We calculated minimum direct gap and density for 14 crystals that contain thallium. The method was PBEsol. The program was CP2K 2026.2. The results are listed below.

| crystal | minimum direct gap (eV) | density (g/cm³) |
|---|---|---|
| TlPbI2Br (Pmmm) | 1.2 | 5.87 |
| RbTl2BiI6 (Fm-3m) | 2.2 | 4.69 |
| TlPbI3 (Cmcm) | 1.9 | 6.49 |
| RbMg2TlF6 (P4/mmm) | 4.6 | 5.45 |
| K2TlBiCl6 (Fm-3m) | 1.7 | 3.25 |
| Cs2TlBiCl6 (Fm-3m) | 1.7 | 4.05 |
| TlBiTe2 (R-3m) | 0.2 | 8.06 |
| TlS (I4/mcm) | 0.7 | 7.69 |
| Rb2TlBiCl6 (Fm-3m) | 1.7 | 3.66 |
| Tl3AsS3 (R3m) | 0.6 | 7.15 |
| YTlGe2N4 (I-4) | 0.8 | 7.02 |
| TlBiS2 (R-3m) | 0.2 | 7.47 |
| NaTl2RhF6 (Fm-3m) | 1.6 | 7.02 |
| TlSbO3 (R-3) | 2.2 | 6.79 |

Where the minimum direct gap is larger, the density is usually lower. RbMg2TlF6 and K2TlBiCl6 are one exception to this. The minimum direct gap of RbMg2TlF6 is larger (4.6 eV against 1.7 eV). Its density is higher (5.45 g/cm³ against 3.25 g/cm³). The series K2TlBiCl6 3.25 g/cm³, Rb2TlBiCl6 3.66 g/cm³, Cs2TlBiCl6 4.05 g/cm³ replaces one element by the next one down its group. Each step raises the density.